### Crystals of three elements and their minimum direct gaps

The table holds 10 crystals of three elements. It lists their minimum direct gaps. VASP was used to compute these with LAK. All structures had been relaxed with PBEsol before this step. The column for mean atomic mass needs no calculation. It follows directly from the formula.

\begin{tabular}{lrrr}
\hline
crystal & structure & mean atomic mass (u) & minimum direct gap (eV) \\
\hline
AlGa3Sb4 & R3m & 90.4 & 0.84 \\
K2NaAs & P6\_3/mmc & 44.0 & 0.86 \\
Li2AgN & P4/mmm & 33.9 & 1.26 \\
CuBiO2 & P2\_1/m & 76.1 & 1.36 \\
CrWO6 & P2\_1 & 41.5 & 1.56 \\
CdPbSe2 & P-4m2 & 119.4 & 1.58 \\
Sc4GaN5 & C2/m & 32.0 & 1.88 \\
ZnGeN2 & Pna2\_1 & 41.5 & 2.61 \\
PbTiO3 & P4mm & 60.6 & 2.83 \\
CsCu2I3 & Cmcm & 106.8 & 2.86 \\
\hline
\end{tabular}

CsCu2I3 has the largest minimum direct gap in the table, at 2.86 eV. AlGa3Sb4 has the smallest, at 0.84 eV. There is no clear trend of the minimum direct gap with the mean atomic mass in this table.